Each row is one of 9 crystals of space group I4/mmm, and the columns give the maximum atomic spin moment and density. The numbers are calculated, using PBEsol as implemented in GPAW.

| crystal | max. spin moment of an atom (μB) | density (g/cm³) |
|---|---|---|
| Cs2FeCl4 | 3.4 | 3.758 |
| LaMn4In8 | 2.7 | 8.338 |
| Fe2CoPt | 2.6 | 12.397 |
| LaMn4Ga8 | 2.2 | 7.607 |
| LaMn4Al8 | 2.1 | 4.741 |
| CrN | 2.1 | 6.470 |
| CeAg2Si2 | 0.5 | 7.431 |
| CeCo2Ge2 | 0.3 | 8.463 |
| VBe12 | 0.3 | 2.445 |

In the series LaMn4Al8 2.1 μB, LaMn4Ga8 2.2 μB, LaMn4In8 2.7 μB we swap one element for the next one down its group, and each swap raises the maximum atomic spin moment. Sorting by maximum atomic spin moment tells you little about the density. The two don't follow each other in any obvious way in this set.